# Table of surface energy, electron affinity and minimum direct gap for films that contain zinc

This table gives 12 films that contain zinc with their surface energy, electron affinity and minimum direct gap, calculated in VASP 6.6.1 with PBEsol.

\begin{tabular}{lrrrrr}
\hline
crystal & crystal structure & film & surface energy (J/m²) & electron affinity (eV) & minimum direct gap (eV) \\
\hline
Zn2Cd2TeS3(11-20) & P3m1 & 8.1 Å & 0.18 & 3.9 & 1.5 \\
ZnCd3Se4(11-20) & P3m1 & 6.3 Å & 0.31 & 4.0 & 1.8 \\
Zn2Cd2SeS3(11-20) & R3m & 4.0 Å & 0.34 & 3.7 & 2.3 \\
MgZn3S4(100) & Pmn2\_1 & 7.7 Å & 0.48 & 3.4 & 2.8 \\
BaZn2P2(101) & I4/mmm & 7.6 Å & 0.72 & 3.9 & 0.7 \\
Zn2GeSnAs4(100) & I-4 & 8.6 Å & 0.83 & 4.7 & 0.4 \\
ZnCdO2(010) & Cm & 8.5 Å & 0.87 & 5.1 & 0.8 \\
Mg2ZnO3(010) & Immm & 8.5 Å & 0.93 & 2.5 & 2.5 \\
MgZn2CdO4(11-20) & P3m1 & 5.0 Å & 1.01 & 4.2 & 1.5 \\
MgZnCdO3(010) & Cm & 8.3 Å & 1.06 & 4.4 & 1.4 \\
ZnGeO3(11-20) & R-3 & 5.0 Å & 1.13 & 5.0 & 2.1 \\
Mg4ZnO5(110) & I4/m & 14.2 Å & 1.72 & 2.3 & 2.9 \\
\hline
\end{tabular}

A larger minimum direct gap generally goes with a smaller electron affinity here, though not in every case. One exception: the minimum direct gap of ZnGeO3(11-20) is larger than that of BaZn2P2(101), 2.1 eV against 0.7 eV, yet its electron affinity, 5.0 eV, is larger than 3.9 eV. For the 5 crystals that contain magnesium, mean minimum direct gap is 2.2 eV. For all others it is 1.4 eV.